Table of Young's modulus, volume per atom, transverse speed of sound and formation energy: crystals of space group Pmc2_1

Below are the Young's modulus, volume per atom, transverse speed of sound and formation energy of 8 crystals of space group Pmc2_1, all calculated in UPET at the PET-OMAD-S level.

```
crystal  Young's modulus (GPa)  volume per atom (Å³)  transverse speed of sound (km/s)  formation energy (eV/atom)
GaAlSb2                     67                  28.8                              2.33                       -0.11
ZrHfIn2                    122                  22.1                              2.24                       -0.16
TiPdSi2                    125                  14.5                              2.76                       -0.56
TiVGa5                     164                  15.4                              3.10                       -0.33
PdRuGe2                    198                  15.0                              2.80                       -0.42
Hf2SiC                     261                  13.9                              2.94                       -0.48
Zr2SiC                     267                  14.3                              4.08                       -0.58
Nb3BC                      384                  12.0                              4.31                       -0.52
```

- The highest Young's modulus belongs to Nb3BC (384 GPa), the lowest to GaAlSb2 (67 GPa).
- Where the transverse speed of sound is higher, the Young's modulus tends to be higher too.
- GaAlSb2 goes against this: its transverse speed of sound is higher than that of ZrHfIn2 (2.33 km/s against 2.24 km/s), yet its Young's modulus is lower (67 GPa against 122 GPa).
- Averaged over the 3 crystals that contain carbon, the Young's modulus is 304 GPa, against 135 GPa for the remainder.